### Crystals of three elements: calculated volume per atom and density

The table below lists the volume per atom and density of 14 crystals of three elements, calculated with rev-vdW-DF2 in CP2K. Only the mean atomic mass is taken directly from the formula rather than from the calculations.

```
crystal	structure	volume per atom (Å³)	mean atomic mass (u)	density (g/cm³)
LiGaC	half-Heusler	10.3	30	4.75
Mg2SnO4	Imma	12.1	33	4.54
Zr3W3C5	Cm	12.5	80	10.68
ZnSnN2	P2_1/c	14.8	53	5.97
HfRuP	P-62m	15.0	104	11.45
Sc3GaC	Pm-3m	17.7	43	4.07
WSbF	P-6m2	18.3	108	9.83
In2AgAu3	C2/m	20.0	155	12.87
Hf3SnS8	P-4m2	21.1	76	5.98
W4Te3Se5	P3m1	23.1	126	9.05
Ga2TeSe2	R3m	24.2	85	5.84
Ge2TeSe	Pmc2_1	26.7	88	5.47
PbSb2Te4	R-3m	34.3	137	6.64
BaMg2Bi2	P-3m1	35.7	121	5.62
```

The volume per atom tends to be larger where the mean atomic mass is higher, although the trend is not strict. An exception is HfRuP: its mean atomic mass (104 u) is higher than that of Hf3SnS8 (76 u), yet its volume per atom (15.0 Å³) is smaller than that of Hf3SnS8 (21.1 Å³).